### Calculated density of states near the Fermi level, elastic constant C12 and lattice parameter a of crystals of the Cu3Au type

For 6 crystals of the Cu3Au type, the density of states near the Fermi level, elastic constant C12 and lattice parameter a were calculated with HSE06 using the unnamed plane-wave code, and the results are collected in the following table.

| crystal | DOS within 0.2 eV of the Fermi level (states/eV per atom) | C12 (GPa) | a (Å) |
|---|---|---|---|
| TiNi3 | 0.26 | 163.81 | 3.57 |
| Co3Pt | 0.33 | 77.03 | 3.71 |
| VRu3 | 0.85 | 241.93 | 3.75 |
| VRh3 | 0.38 | 204.97 | 3.75 |
| CoPt3 | 0.57 | 190.73 | 3.88 |
| VAu3 | 0.35 | 112.63 | 4.12 |

On the whole, the elastic constant C12 follows the density of states near the Fermi level, with crystals of higher density of states near the Fermi level mostly showing a higher elastic constant C12. Comparing Co3Pt with TiNi3 shows a departure from the tendency: Co3Pt has the higher density of states near the Fermi level (0.33 states/eV per atom versus 0.26 states/eV per atom) but the lower elastic constant C12 (77.03 GPa versus 163.81 GPa). The two ends of the range in elastic constant C12 are marked by VRu3, with 241.93 GPa, and by Co3Pt, with 77.03 GPa.